Computed band gaps of crystals that contain boron

Below are 18 crystals that contain boron. Their band gaps come from calculations with HSE03, run in VASP. These results rest on structures relaxed with PBE, which is another method than the one used here. The mean atomic mass is not a calculated result. It follows directly from the formula of each crystal.

```
crystal,structure,band gap (eV),mean atomic mass (u)
AlB5N6,P31m,6.2,14
Al2GaBN4,Pm,4.6,24
Li2AlBS4,I-4,3.9,22
InB2N3,Cm,3.3,30
LiBS2,I-42d,3.2,20
ScBN2,P3m1,3.0,21
Al4InBN6,P3m1,2.2,26
BAs,zinc blende,1.7,43
InBN2,P3m1,1.6,38
Al2GaBP4,Pm,1.4,32
Al3GaB2AsP5,Cm,1.3,34
Al3GaB2P6,Cm,1.2,30
B4Sb3As,P-43m,1.2,60
B4Sb3P,P-43m,1.2,55
BSb,zinc blende,1.1,66
Al3GaB2As6,Cm,0.9,52
Al3GaB2As4P2,Cm,0.8,44
AlB3Sb2P2,Amm2,0.0,46
```

The largest band gap in this set belongs to AlB5N6, and the smallest band gap belongs to AlB3Sb2P2. Their values are 6.2 eV and 0.0 eV. Compare the columns for band gap and mean atomic mass. Where the band gap is larger, the mean atomic mass is mostly lower. Not every pair fits. Compare BAs (band gap 1.7 eV, mean atomic mass 43 u) with Al3GaB2P6 (band gap 1.2 eV, mean atomic mass 30 u). The band gap is larger for BAs, and yet the mean atomic mass is higher. It helps to look at a subset. Among the crystals, 6 contain nitrogen. Their mean band gap is 3.5 eV, against 1.5 eV for the remaining ones.

We should keep one limit in mind. These calculations cannot tell us whether every crystal here can actually be made, and some exist only on paper.